### Substitution energy and distance to the site's neighbours in a set of zinc-doped crystals

Below are the substitution energy and distance to the site's neighbours of 15 zinc-doped crystals. They were calculated with r2SCAN. The program was VASP.

```
crystal     crystal structure                      defect  substitution energy (eV)  mean distance to neighbours (Å)
AlGa3In4N8               P3m1  Zn-doped, cell of 48 atoms                     0.917                             2.02
Ga4PN3                   P3m1  Zn-doped, cell of 32 atoms                     0.036                             2.05
LiNbO3                    R3c  Zn-doped, cell of 40 atoms                    10.985                             2.07
Al2InP3                  P3m1  Zn-doped, cell of 24 atoms                     1.534                             2.38
Cd6SeS5                    Cm  Zn-doped, cell of 36 atoms                    -0.267                             2.41
Al3As2P                 I-4m2  Zn-doped, cell of 30 atoms                     1.617                             2.42
Al3Pd2                  P-3m1  Zn-doped, cell of 30 atoms                     0.668                             2.58
CaPt2             cubic Laves  Zn-doped, cell of 24 atoms                     0.378                             2.63
Cu3Sn                P6_3/mmc  Zn-doped, cell of 24 atoms                    -0.144                             2.64
TiNbAl2Ru4             P4/mmm  Zn-doped, cell of 32 atoms                     1.885                             2.65
InSb              zinc blende  Zn-doped, cell of 32 atoms                     0.433                             2.66
Cu3PTe4                 I-42m  Zn-doped, cell of 32 atoms                    -0.273                             2.66
Al3Ni                    Pmmm  Zn-doped, cell of 32 atoms                    -0.015                             2.71
V2AlC                P6_3/mmc  Zn-doped, cell of 32 atoms                     0.639                             2.80
Nb3Sn                   Pm-3n  Zn-doped, cell of 32 atoms                     1.164                             2.89
```

The distance to the site's neighbours ranges from 2.02 Å for Zn-doped AlGa3In4N8 to 2.89 Å for Zn-doped Nb3Sn. No clear link between the substitution energy and the distance to the site's neighbours appears in this table.

These defects are uncharged. Their energies refer to atoms exchanged with the pure elements.